### Table of ionisation energy and minimum direct gap for films with (010) faces that contain tin

We calculate the ionisation energy and minimum direct gap of 6 films with (010) faces that contain tin with LDA, using SIESTA, and collect the results in the table below. All structures come from a prior relaxation with PBEsol.

```
crystal	crystal structure	film	ionisation energy (eV)	minimum direct gap (eV)
Si5Sn(010)	Imm2	17.8 Å, H-capped	4.38	0.44
HfZn2SnO6(010)	P2_1/c	5.4 Å	6.38	1.70
HfSnO4(010)	Cmmm	6.8 Å	7.79	2.52
SiSn(010)	Amm2	8.4 Å, H-capped	4.63	1.14
Cd2SnO4(010)	Pbam	10.0 Å	6.23	0.65
Cu2SnS3(010)	Cc	17.1 Å	5.11	0.15
```

HfSnO4(010) shows the highest ionisation energy in the table, at 7.79 eV, while Si5Sn(010) has the lowest, at 4.38 eV. In most cases, a larger minimum direct gap goes together with a higher ionisation energy. The tendency does not hold for Si5Sn(010) and Cu2SnS3(010). With 0.44 eV against 0.15 eV, Si5Sn(010) has the larger minimum direct gap, yet its ionisation energy (4.38 eV) is lower than that of Cu2SnS3(010) (5.11 eV). For the 3 crystals that contain oxygen, the mean ionisation energy is 6.80 eV. For all others it is 4.71 eV.